# A computational survey of surface energy and mean nearest-neighbour distance in films with (11-20) faces

Calculated values of the surface energy and mean nearest-neighbour distance are presented for 10 films with (11-20) faces. The calculations were carried out with UPET 0.3.1 at the PET-OMat-S level.

```
crystal         crystal structure   film  surface energy (J/m²)  mean nearest-neighbour distance (Å)
InAgSe2(11-20)               P3m1  6.4 Å                  0.177                                 2.57
AlAg(11-20)                  R-3m  7.3 Å                  0.821                                 2.76
VInC2(11-20)                  R3m  5.1 Å                  1.433                                 1.91
ZrHfC2(11-20)                R-3m  8.2 Å                  3.205                                 2.24
TaNb2N3(11-20)              P-6m2  4.4 Å                  2.653                                 2.10
PdRuSi4(11-20)               R-3m  4.0 Å                  1.073                                 2.41
Ca2N(11-20)                  R-3m  8.9 Å                  0.697                                 2.27
In3As2P(11-20)               P3m1  4.3 Å                  0.394                                 2.58
WMoC(11-20)                   R3m  4.5 Å                  3.062                                 2.04
NbVN2(11-20)                 P3m1  4.7 Å                  1.178                                 1.92
```

Of the crystals considered, AlAg(11-20) has the largest mean nearest-neighbour distance, at 2.76 Å, whereas VInC2(11-20) has the smallest, at 1.91 Å. On the whole, the data show an inverse tendency, with a smaller mean nearest-neighbour distance mostly found alongside a higher surface energy. Comparing ZrHfC2(11-20) with VInC2(11-20) illustrates a departure from the trend. With a surface energy of 3.205 J/m² against 1.433 J/m², ZrHfC2(11-20) might be expected to follow the pattern, yet its mean nearest-neighbour distance of 2.24 Å is larger than the 1.91 Å found for VInC2(11-20).